### Table of maximum shift of a host atom and outward shift of the neighbours for point defects in crystals that contain phosphorus

Consider 14 point defects in crystals that contain phosphorus. For each of them, maximum shift of a host atom and outward shift of the neighbours were calculated with PBEsol, using VASP, and the results are collected in the table.

```json
[
  {"crystal": "AlIn3Sb2P2", "crystal structure": "R3m", "defect": "Al vacancy, cell of 31 atoms", "max. shift of a host atom (Å)": 2.04, "mean outward shift of neighbours (Å)": -0.46},
  {"crystal": "GaIn2As2P", "crystal structure": "Imm2", "defect": "As vacancy (next to 2 Ga and 2 In), cell of 29 atoms", "max. shift of a host atom (Å)": 0.60, "mean outward shift of neighbours (Å)": -0.15},
  {"crystal": "Al7As6P", "crystal structure": "R3m", "defect": "As vacancy (site 6 of 6), cell of 41 atoms", "max. shift of a host atom (Å)": 0.49, "mean outward shift of neighbours (Å)": -0.31},
  {"crystal": "AlIn5As5P", "crystal structure": "Cm", "defect": "P-on-In antisite (site 3 of 5), cell of 24 atoms", "max. shift of a host atom (Å)": 0.25, "mean outward shift of neighbours (Å)": -0.17},
  {"crystal": "Fe3PO7", "crystal structure": "R3m", "defect": "O vacancy (2-fold site), cell of 32 atoms", "max. shift of a host atom (Å)": 0.22, "mean outward shift of neighbours (Å)": -0.09},
  {"crystal": "In4SbAs2P", "crystal structure": "R3m", "defect": "P-on-Sb antisite, cell of 32 atoms", "max. shift of a host atom (Å)": 0.22, "mean outward shift of neighbours (Å)": -0.18},
  {"crystal": "TiOsP", "crystal structure": "P-62m", "defect": "Os vacancy, cell of 26 atoms", "max. shift of a host atom (Å)": 0.19, "mean outward shift of neighbours (Å)": -0.03},
  {"crystal": "GaIn2P3", "crystal structure": "I-4m2", "defect": "Ga-on-In antisite, −1% biaxial strain in the (001) plane, cell of 30 atoms", "max. shift of a host atom (Å)": 0.15, "mean outward shift of neighbours (Å)": -0.14},
  {"crystal": "BP", "crystal structure": "wurtzite", "defect": "B-on-P antisite, cell of 48 atoms", "max. shift of a host atom (Å)": 0.14, "mean outward shift of neighbours (Å)": -0.14},
  {"crystal": "TaNb2P3", "crystal structure": "Cm", "defect": "Nb vacancy (site 4 of 4), cell of 35 atoms", "max. shift of a host atom (Å)": 0.09, "mean outward shift of neighbours (Å)": -0.05},
  {"crystal": "GaP", "crystal structure": "R-3m", "defect": "Ga-on-P antisite, +0.75% biaxial strain in the (0001) plane, cell of 28 atoms", "max. shift of a host atom (Å)": 0.09, "mean outward shift of neighbours (Å)": 0.08},
  {"crystal": "WP", "crystal structure": "WC type", "defect": "W vacancy, cell of 35 atoms", "max. shift of a host atom (Å)": 0.07, "mean outward shift of neighbours (Å)": -0.07},
  {"crystal": "SnP3", "crystal structure": "R-3m", "defect": "Sn vacancy, cell of 31 atoms", "max. shift of a host atom (Å)": 0.07, "mean outward shift of neighbours (Å)": 0.02},
  {"crystal": "Ta2Nb3P5", "crystal structure": "P-6m2", "defect": "P vacancy (site 3 of 3), cell of 29 atoms", "max. shift of a host atom (Å)": 0.04, "mean outward shift of neighbours (Å)": -0.01}
]
```

- The outward shift of the neighbours ranges from -0.46 Å for the Al vacancy in AlIn3Sb2P2 up to 0.08 Å for the Ga-on-P antisite in GaP.
- Maximum shift of a host atom and outward shift of the neighbours tend to move in opposite directions here, a larger maximum shift of a host atom mostly coming with a smaller outward shift of the neighbours.
- The As vacancy in GaIn2As2P runs against this trend. Its maximum shift of a host atom is larger than that of the P-on-Sb antisite in In4SbAs2P (0.60 Å against 0.22 Å), yet its outward shift of the neighbours is larger (-0.15 Å against -0.18 Å).
- The 3 crystals that contain aluminium have a mean outward shift of the neighbours of -0.31 Å. The others average -0.07 Å.